**Calculated maximum atomic spin moment and mean nearest-neighbour distance of films with (111) faces**

Here we summarize PBE calculations in SIESTA of the maximum atomic spin moment and mean nearest-neighbour distance for 7 films with (111) faces.

| crystal | crystal structure | film | max. spin moment of an atom (μB) | mean nearest-neighbour distance (Å) |
|---|---|---|---|---|
| AlFeCu6(111) | – | 8 Å, Fe at the surface | 3.1 | 2.569 |
| Ni2Cu3(111) | – | 10 Å, Ni at the surface | 0.4 | 2.506 |
| Ti4Ta2Ni3(111) | – | 10 Å, Ta at the surface | 0.5 | 2.502 |
| MnNi3(111) | Cu3Au type | 6.2 Å | 3.7 | 2.484 |
| Ni(111) | fcc | 10.2 Å | 0.7 | 2.469 |
| Co3Ru2(111) | – | 10 Å, Ru at the surface | 1.6 | 2.443 |
| Co3Cu2(111) | – | 10 Å, Cu at the surface | 1.6 | 2.443 |

Across the table, the maximum atomic spin moment does not follow the mean nearest-neighbour distance in any obvious way.